All values of maximum gap near the Fermi level and defect formation energy in this table come from r2SCAN calculations performed with GPAW 26.7.0 on 15 point defects in crystals that contain germanium.

| crystal | crystal structure | defect | max. gap near the Fermi level (eV) | defect formation energy (eV) |
|---|---|---|---|---|
| SiGeSnN4 | Pm | Si-on-Ge antisite (site 2 of 2), cell of 28 atoms | 2.27 | −2.391 |
| GeSnO4 | P2/c | H interstitial, cell of 25 atoms | 2.35 | 1.927 |
| Ge2TeSe | P3m1 | Ge vacancy (site 6 of 6), cell of 35 atoms | 0.63 | 0.547 |
| Si2GeN4 | P2_1/m | N vacancy (site 2 of 4), cell of 27 atoms | 1.14 | 3.867 |
| BaSrZrGeO6 | F-43m | Sr-on-Ba antisite, cell of 40 atoms | 4.65 | −0.339 |
| CaGaGeH | P3m1 | H interstitial, cell of 37 atoms | 0.53 | 1.333 |
| SiGeO4 | I-4 | Ge vacancy, cell of 29 atoms | 4.09 | 9.730 |
| Ge7Te6Se | R3 | Ge vacancy (site 3 of 3), cell of 27 atoms | 0.79 | 0.359 |
| Si5GeN8 | Pm | Ar interstitial, cell of 29 atoms | 4.61 | 3.280 |
| Si3Ge3N8 | R3 | Si-on-Ge antisite, cell of 28 atoms | 3.69 | −2.533 |
| SiGe9 | I-4 | Ge-on-Si antisite, cell of 40 atoms | 0.53 | −0.043 |
| Hf2SiGeO8 | I-4 | O vacancy (next to 1 Ge), cell of 23 atoms | 3.54 | 4.286 |
| GeO2 | P4_12_12 | H interstitial, cell of 25 atoms | 3.70 | 1.749 |
| Ge2SiN4 | I-42d | Ge-on-Si antisite, cell of 28 atoms | 3.11 | 2.567 |
| Ge3N4 | P31c | N vacancy (site 2 of 4), cell of 27 atoms | 1.55 | 2.939 |

Comparing the maximum gap near the Fermi level with the defect formation energy across the table reveals no systematic trend. Defect energies are for neutral defects, with atoms exchanged with the pure elements.